Computed band gap, density of states near the Fermi level, work function and surface energy for a set of films that contain gallium

For 9 films that contain gallium I computed the band gap, density of states near the Fermi level, work function and surface energy with PBE in Quantum ESPRESSO. The table gives the results.

```
crystal         crystal structure   film  band gap (eV)  DOS within 0.2 eV of the Fermi level (states/eV per atom)  work function (eV)  surface energy (J/m²)
Ti2GaSi(010)               Pmc2_1  5.1 Å           0.00                                                        1.1                4.40                  2.003
Ga3AsN2(100)                I-4m2  5.3 Å           0.00                                                        0.2                4.16                  0.866
Hf2Ga(101)                 I4/mcm  8.3 Å           0.00                                                        1.0                3.72                  1.806
GaCu3(0001)              P6_3/mmc  6.4 Å           0.00                                                        0.4                4.74                  1.073
GaIr2Pb(11-20)              P-6m2  5.9 Å           0.00                                                        1.1                4.81                  1.193
NaLaGa8(010)                 C2/m  8.9 Å           0.00                                                        0.4                3.89                  0.634
Ga2Ni3Sn2(001)               C2/m  4.9 Å           0.00                                                        0.7                4.28                  0.750
V3Ga(010)                    Cmmm  8.3 Å           0.00                                                        1.0                4.48                  1.707
LiSc2Ga2(100)              P4/mbm  6.9 Å           0.00                                                        1.2                3.40                  1.360
```

- The surface energy ranges from 0.634 J/m² for NaLaGa8(010) to 2.003 J/m² for Ti2GaSi(010).
- As a tendency, I see a higher density of states near the Fermi level in the crystals whose surface energy is higher.
- Compared with GaIr2Pb(11-20), Hf2Ga(101) has a higher surface energy (1.806 J/m² against 1.193 J/m²) and still a density of states near the Fermi level that is lower (1.0 states/eV per atom against 1.1 states/eV per atom).